Calculated electron affinity, minimum direct gap and ionisation energy are given for 9 films that contain gallium. The calculations used SCAN and were run in GPAW. All calculations used geometries relaxed beforehand with PBEsol.

| crystal | crystal structure | film | electron affinity (eV) | minimum direct gap (eV) | ionisation energy (eV) |
|---|---|---|---|---|---|
| GaAlN2(11-20) | P3m1 | 9.4 Å | 3.28 | 2.8 | 6.1 |
| Al2GaAsP2(11-20) | P3m1 | 5.9 Å | 5.11 | 0.6 | 5.7 |
| LiGaGe(11-20) | P6_3mc | 4.2 Å | 3.51 | 0.2 | 3.7 |
| GaAgSe2(110) | I-42d | 8.4 Å | 4.15 | 1.8 | 5.9 |
| GaBP2(11-20) | P3m1 | 7.0 Å | 4.24 | 1.4 | 5.4 |
| AlGaSbP(11-20) | P3m1 | 12.3 Å | 3.98 | 0.9 | 4.9 |
| Ga2SbP(110) | – | 8 Å, Sb at the surface | 3.92 | 0.6 | 4.1 |
| GaIn2P3(100) | I-4m2 | 10.1 Å | 4.20 | 1.5 | 5.4 |
| GaP(110) | zinc blende | 5.8 Å | 5.06 | 1.0 | 5.6 |

Crystals with a larger minimum direct gap tend to have a higher ionisation energy as well, though not in every case. The tendency does not hold for GaBP2(11-20) compared with Al2GaAsP2(11-20). With a larger minimum direct gap (1.4 eV, against 0.6 eV for Al2GaAsP2(11-20)), GaBP2(11-20) has a lower ionisation energy, 5.4 eV against 5.7 eV. The largest minimum direct gap in the table belongs to GaAlN2(11-20) (2.8 eV), the smallest to LiGaGe(11-20) (0.2 eV).